For 6 crystals of the NiAs type that contain selenium, the lattice parameter c and formation energy were computed with SevenNet 0.13.0 using SevenNet-0. The values are collected in the table below. Unlike the other columns, the mean atomic mass requires no calculation, since it is fixed by the formula.

| crystal | mean atomic mass (u) | c (Å) | formation energy (eV/atom) |
|---|---|---|---|
| TiSe | 63 | 6.823 | -1.11 |
| VSe | 65 | 5.846 | -0.51 |
| CuSe | 71 | 5.441 | -0.08 |
| NiSe | 69 | 5.212 | -0.24 |
| CoSe | 69 | 5.086 | -0.16 |
| FeSe | 67 | 5.006 | -0.10 |

No crystal in the table exceeds TiSe in lattice parameter c (6.823 Å), and none falls below FeSe (5.006 Å). Crystals with a larger lattice parameter c tend to have a lower formation energy. The tendency is not without exceptions. Thus CuSe has a larger lattice parameter c than CoSe (5.441 Å against 5.086 Å), yet its formation energy is higher: -0.08 eV/atom compared with -0.16 eV/atom.